Listed in the table are the bulk modulus, mean nearest-neighbour distance and Poisson's ratio of 13 crystals of space group C2/m, computed with SevenNet-l3i5 using the SevenNet code.

| crystal | bulk modulus (GPa) | mean nearest-neighbour distance (Å) | Poisson's ratio |
|---|---|---|---|
| BaCa5 | 14.21 | 3.969 | 0.30 |
| NbWSi2Ge2 | 181.71 | 2.668 | 0.28 |
| Co2Rh3Ru | 207.60 | 2.589 | 0.36 |
| Zn13Cr | 79.73 | 2.578 | 0.38 |
| FeRu | 274.21 | 2.528 | 0.34 |
| Co2NiSn2S2 | 80.10 | 2.316 | 0.34 |
| Ca4AgAuO6 | 80.31 | 2.227 | 0.28 |
| Sc3AlN4 | 205.30 | 2.170 | 0.25 |
| Mg4Zn2CdO7 | 154.16 | 2.097 | 0.30 |
| ZnSnO3 | 72.27 | 2.006 | 0.31 |
| Hf2In2O7 | 106.65 | 2.004 | 0.38 |
| Li3La2YO6 | 87.34 | 1.957 | 0.38 |
| Mg5ZnSi2O10 | 139.34 | 1.813 | 0.29 |

The mean nearest-neighbour distance ranges from 1.813 Å for Mg5ZnSi2O10 up to 3.969 Å for BaCa5. The Poisson's ratio and the mean nearest-neighbour distance seem to vary independently in this set of crystals, with no clear pattern linking them.